**Volume per atom, transverse speed of sound, Young's modulus and longitudinal speed of sound across crystals of four elements**

I ran r2SCAN calculations in the unnamed code on 13 crystals of four elements, and the table below collects their volume per atom, transverse speed of sound, Young's modulus and longitudinal speed of sound.

```
crystal              volume per atom (Å³)  transverse speed of sound (km/s)  Young's modulus (GPa)  longitudinal speed of sound (km/s)
In3Ag3Te5Se (Cm)                    26.47                              1.68                   54.8                                 3.4
K2InAgCl6 (Fm-3m)                   27.84                              1.83                   27.8                                 3.8
Ba8Sb4H2O (I4/mmm)                  34.42                              2.05                   54.1                                 3.5
ZnCdSeS (Pmm2)                      23.93                              2.12                   60.2                                 4.3
AlGaInSb3 (P6_3mc)                  31.12                              2.34                   70.8                                 4.1
Zr2Ti2CuAg (P4mm)                   18.23                              2.52                  115.4                                 5.0
Ba2LiReO6 (Fm-3m)                   13.40                              2.64                  124.9                                 4.8
Ti4NiPt3Ge4 (P-43m)                 16.87                              2.81                  190.4                                 5.3
Ga4In2As3P3 (P1)                    23.20                              2.98                  109.7                                 5.2
TiSnP2N6 (Imm2)                     13.31                              3.39                  124.0                                 7.8
Al3AsPN (P3m1)                      17.60                              3.79                  118.0                                 7.1
TaWSi2Ge2 (P4/mmm)                  14.70                              3.89                  378.1                                 6.2
HfTaNb2C4 (P4/mmm)                  11.48                              4.48                  521.8                                 7.4
```

On the whole, a larger volume per atom mostly comes with a lower Young's modulus here. Compare AlGaInSb3 with In3Ag3Te5Se: AlGaInSb3 has the larger volume per atom (31.12 Å³ versus 26.47 Å³), but a Young's modulus (70.8 GPa) that is higher than that of In3Ag3Te5Se (54.8 GPa). For volume per atom, the range runs from 11.48 Å³ for HfTaNb2C4 up to 34.42 Å³ for Ba8Sb4H2O.

These calculations do not show whether every one of these crystals can be made, and some exist only on paper.